Listed below are 6 elemental crystals with their density of states near the Fermi level and mean nearest-neighbour distance, all calculated in Quantum ESPRESSO with PBE.

| crystal | structure | DOS within 0.2 eV of the Fermi level (states/eV per atom) | mean nearest-neighbour distance (Å) |
|---|---|---|---|
| Nb | hcp | 1.41 | 2.8671 |
| Ti | bcc | 2.31 | 2.8188 |
| Ru | bcc | 2.05 | 2.6460 |
| Ga | Cmce | 0.22 | 2.5266 |
| Al | bcc | 0.43 | 2.7994 |
| Ge | R-3 | 0.14 | 2.5093 |

- A larger mean nearest-neighbour distance mostly goes with a higher density of states near the Fermi level.
- Compared with Ti, Nb has the larger mean nearest-neighbour distance (2.8671 Å against 2.8188 Å) and still the lower density of states near the Fermi level (1.41 states/eV per atom against 2.31 states/eV per atom).
- The highest density of states near the Fermi level is found for Ti and the lowest for Ge, with 2.31 states/eV per atom and 0.14 states/eV per atom.